**Formation energy and density of states near the Fermi level for a set of crystals of two elements**

This table contains 8 crystals of two elements. Their formation energy and density of states near the Fermi level were computed with rSCAN in VASP.

| crystal | structure | formation energy (eV/atom) | DOS within 0.2 eV of the Fermi level (states/eV per atom) |
|---|---|---|---|
| TaN | WC type | −1.3743 | 0.029 |
| AlCu3 | P4/mmm | −0.1783 | 0.287 |
| PbSe | CsCl type | −0.4229 | 0.377 |
| Al2Ru | antifluorite | −0.3699 | 0.395 |
| WN | WC type | −0.1954 | 0.503 |
| FeCo | Cmmm | −0.1232 | 0.517 |
| NbW | CsCl type | −0.0135 | 0.586 |
| PdTe | wurtzite | −0.1427 | 0.823 |

- With −0.0135 eV/atom, the formation energy of NbW is the highest in the table. That of TaN, −1.3743 eV/atom, is the lowest.
- A higher density of states near the Fermi level is in general accompanied by a higher formation energy.
- The tendency is not followed by Al2Ru and AlCu3. Although the density of states near the Fermi level of Al2Ru is higher (0.395 states/eV per atom against 0.287 states/eV per atom), its formation energy is lower than that of AlCu3 (−0.3699 eV/atom against −0.1783 eV/atom).